Crystals that contain nitrogen: calculated minimum direct gap and mean nearest-neighbour distance

The values in this table were calculated, not taken from elsewhere: minimum direct gap and mean nearest-neighbour distance for 16 crystals that contain nitrogen, from PW91 runs in SIESTA.

```json
[
  {"crystal": "Ga3In2N5 (R3m)", "minimum direct gap (eV)": 0.14, "mean nearest-neighbour distance (Å)": 2.024},
  {"crystal": "ScInN2 (P4/mmm)", "minimum direct gap (eV)": 0.51, "mean nearest-neighbour distance (Å)": 2.308},
  {"crystal": "Rb2Ti2Cu2PN3 (Fmm2)", "minimum direct gap (eV)": 0.97, "mean nearest-neighbour distance (Å)": 2.221},
  {"crystal": "Sr2HgN2 (I4/mmm)", "minimum direct gap (eV)": 1.05, "mean nearest-neighbour distance (Å)": 2.263},
  {"crystal": "LaVN2F2 (Imma)", "minimum direct gap (eV)": 1.33, "mean nearest-neighbour distance (Å)": 1.902},
  {"crystal": "Sc5Al2N7 (I-4m2)", "minimum direct gap (eV)": 2.13, "mean nearest-neighbour distance (Å)": 2.042},
  {"crystal": "LaCuNCl (R3m)", "minimum direct gap (eV)": 2.26, "mean nearest-neighbour distance (Å)": 2.069},
  {"crystal": "ScAl2BN4 (Pm)", "minimum direct gap (eV)": 2.58, "mean nearest-neighbour distance (Å)": 1.778},
  {"crystal": "YScAl2N4 (Pm)", "minimum direct gap (eV)": 2.64, "mean nearest-neighbour distance (Å)": 1.973},
  {"crystal": "Li2HfN2 (P-3m1)", "minimum direct gap (eV)": 2.69, "mean nearest-neighbour distance (Å)": 2.117},
  {"crystal": "AlBN2 (Cm)", "minimum direct gap (eV)": 2.77, "mean nearest-neighbour distance (Å)": 1.600},
  {"crystal": "Si3N4 (I-43d)", "minimum direct gap (eV)": 4.12, "mean nearest-neighbour distance (Å)": 1.762},
  {"crystal": "Si2CN4 (Aea2)", "minimum direct gap (eV)": 4.17, "mean nearest-neighbour distance (Å)": 1.512},
  {"crystal": "Si3N4 (P31c)", "minimum direct gap (eV)": 4.61, "mean nearest-neighbour distance (Å)": 1.748},
  {"crystal": "AlBN2 (P3m1)", "minimum direct gap (eV)": 5.05, "mean nearest-neighbour distance (Å)": 1.655},
  {"crystal": "Si2N2O (Cmc2_1)", "minimum direct gap (eV)": 5.05, "mean nearest-neighbour distance (Å)": 1.687}
]
```

The mean nearest-neighbour distance ranged from 1.512 Å for Si2CN4 up to 2.308 Å for ScInN2. There was a general tendency for a larger mean nearest-neighbour distance to go with a smaller minimum direct gap. This did not hold for Li2HfN2 compared with LaVN2F2. With a larger mean nearest-neighbour distance of 2.117 Å against 1.902 Å, Li2HfN2 still had a larger minimum direct gap, 2.69 eV against 1.33 eV. The comparison of Sr2HgN2 with Ga3In2N5 was one more case that did not follow the trend. The mean nearest-neighbour distance was larger for Sr2HgN2, at 2.263 Å compared with 2.024 Å for Ga3In2N5, yet the minimum direct gap of Sr2HgN2 was larger, at 1.05 eV compared with 0.14 eV. Ga3In2N5 and Sc5Al2N7 had nearly the same mean nearest-neighbour distance (2.024 Å and 2.042 Å) but clearly different minimum direct gap: 0.14 eV against 2.13 eV.